**Films with (010) faces and their work function and density of states near the Fermi level**

For 14 films with (010) faces we calculated the work function and density of states near the Fermi level with PBE in CP2K, and the table collects those values. Just so it's clear, the relaxation of the structures was done earlier, with PBEsol.

```
crystal          crystal structure                    film  work function (eV)  DOS within 0.2 eV of the Fermi level (states/eV per atom)
RhIrO4(010)                   Cmmm                   9.5 Å                 6.1                                                      0.675
NiPt5Si3(010)                 Amm2                   5.6 Å                 5.3                                                      0.470
TaNbW2O8(010)                 Cmm2                   7.0 Å                 5.0                                                      0.488
NiSi(010)                        –  8 Å, Ni at the surface                 5.0                                                      0.295
WP2(010)                    Cmc2_1                  22.3 Å                 4.9                                                      0.283
TiSi2(010)                    Fddd                  10.2 Å                 4.8                                                      0.532
NbWMo(010)                    Fmm2                   4.5 Å                 4.7                                                      1.034
VW(010)                       Cmmm                   4.4 Å                 4.6                                                      1.385
NiCu5(010)                    C2/m                  11.3 Å                 4.6                                                      0.413
Ni2Pd4Si3(010)                Amm2                   5.3 Å                 4.6                                                      0.362
Mg3NiC4(010)                  Immm                   6.5 Å                 4.3                                                      0.400
ZnAl4Ag2Pd(010)               Amm2                   7.4 Å                 4.1                                                      0.316
Hf2TiMoC4(010)                C2/m                   4.7 Å                 3.8                                                      0.519
HfTi3N4(010)                  C2/m                   7.6 Å                 3.1                                                      0.554
```

If you try to match density of states near the Fermi level against work function, nothing systematic comes out here. Averaged over the 4 crystals that contain tungsten, the density of states near the Fermi level is 0.797 states/eV per atom, while the others come to 0.454 states/eV per atom. The density of states near the Fermi level spans from 0.283 states/eV per atom for WP2(010) up to 1.385 states/eV per atom for VW(010).